The elastic constant C12, mean nearest-neighbour distance and Young's modulus shown here were calculated for 10 crystals of space group I4/mmm with the unnamed code at the PBEsol level.

```
crystal   C12 (GPa)  mean nearest-neighbour distance (Å)  Young's modulus (GPa)
Nb8Ru         141.3                                 2.77                  160.3
ScCu2         106.7                                 2.64                  127.2
ThNi2Si2      103.6                                 2.48                  207.3
Zr2HfCN2      182.7                                 2.28                  447.1
La4InTe3       13.5                                 3.20                   70.6
W3Ge4         159.2                                 2.64                  366.2
La2CoO4       113.0                                 2.12                  178.5
Ta2CuIr       237.9                                 2.77                  204.1
TaPd8         119.8                                 2.71                  204.7
Nb8In         164.5                                 2.81                  113.5
```

La4InTe3 has the largest mean nearest-neighbour distance in the table (3.20 Å), and La2CoO4 has the smallest mean nearest-neighbour distance (2.12 Å). Crystals with larger mean nearest-neighbour distances mostly have lower Young's moduli. The trend does not always hold. W3Ge4 has a larger mean nearest-neighbour distance than La2CoO4 (2.64 Å against 2.12 Å), yet its Young's modulus is higher: 366.2 GPa compared with 178.5 GPa.